Computed electron affinity, band gap and ionisation energy for films with (0001) faces that contain silicon

Listed below are 7 films with (0001) faces that contain silicon with their electron affinity, band gap and ionisation energy, all calculated with PBEsol using VASP 6.6.1.

| crystal | crystal structure | film | electron affinity (eV) | band gap (eV) | ionisation energy (eV) |
|---|---|---|---|---|---|
| SiGe(0001) | P6_3/mmc | 6.4 Å, H-capped | 3.3 | 1.41 | 4.74 |
| Si(0001) | P6_3/mmc | 9.5 Å, H-capped | 3.8 | 0.76 | 4.58 |
| Si4H(0001) | – | 13 Å, H-capped, H at the surface | 3.9 | 0.61 | 4.50 |
| Si2SO3(0001) | – | 7 Å, S at the surface | 4.3 | 2.86 | 7.14 |
| Si15P2N18(0001) | – | 7 Å, P at the surface | 4.4 | 1.45 | 5.83 |
| Si4Br(0001) | – | 13 Å, H-capped, Br at the surface | 4.6 | 0.47 | 5.08 |
| SiO2(0001) | P3_221 | 7.3 Å | 4.9 | 3.59 | 8.51 |

The values of band gap span from 3.59 eV for SiO2(0001) down to 0.47 eV for Si4Br(0001). The ionisation energy and the band gap tend to rise together across the table. Compared with Si(0001), Si4Br(0001) goes against the tendency. Its ionisation energy is higher (5.08 eV against 4.58 eV), but its band gap is smaller (0.47 eV against 0.76 eV).